### The work function and density of states near the Fermi level of selected films that contain tantalum, as calculated

The data set covers 11 films that contain tantalum. For each of them the work function and density of states near the Fermi level were calculated in Quantum ESPRESSO 7.5 with LDA, and the results are listed in the table. The calculations start from crystal structures that had previously been relaxed with PBEsol.

| crystal | crystal structure | film | work function (eV) | DOS within 0.2 eV of the Fermi level (states/eV per atom) |
|---|---|---|---|---|
| ZrTaC2(001) | – | 9 Å, Zr at the surface | 3.511 | 0.25 |
| TaNbC2(001) | – | 9 Å, Nb at the surface | 3.855 | 0.42 |
| TaNb2CN2(010) | Imm2 | 8.8 Å | 3.583 | 0.44 |
| HfTa2Ga2Si2Ge2(001) | – | 13 Å, Ga at the surface | 4.353 | 0.45 |
| TaNbCN(100) | Pmm2 | 7.8 Å | 4.231 | 0.49 |
| TaW(110) | – | 9 Å, Ta at the surface | 4.973 | 0.61 |
| TaVN2(100) | Imm2 | 8.5 Å | 4.531 | 0.67 |
| Ta7Ge2C5(11-20) | – | 11 Å, Ge at the surface | 5.002 | 0.76 |
| TaNbAsP(010) | Imm2 | 5.1 Å | 4.727 | 0.91 |
| TaW2Mo(010) | Cmm2 | 4.5 Å | 4.854 | 1.01 |
| TaNb(110) | CsCl type | 13.9 Å | 4.864 | 1.31 |

The density of states near the Fermi level is highest for TaNb(110), with 1.31 states/eV per atom, and lowest for ZrTaC2(001), with 0.25 states/eV per atom. As a rule, though not without exceptions, the crystals whose work function is larger are also those whose density of states near the Fermi level is higher.

One departure from this trend is TaW(110): its work function of 4.973 eV is larger than that of TaNbAsP(010) (4.727 eV), yet its density of states near the Fermi level, 0.61 states/eV per atom, is lower than the 0.91 states/eV per atom of TaNbAsP(010). Taken together, the 5 crystals in the table that contain carbon reach a mean density of states near the Fermi level of 0.47 states/eV per atom, while the others average 0.83 states/eV per atom.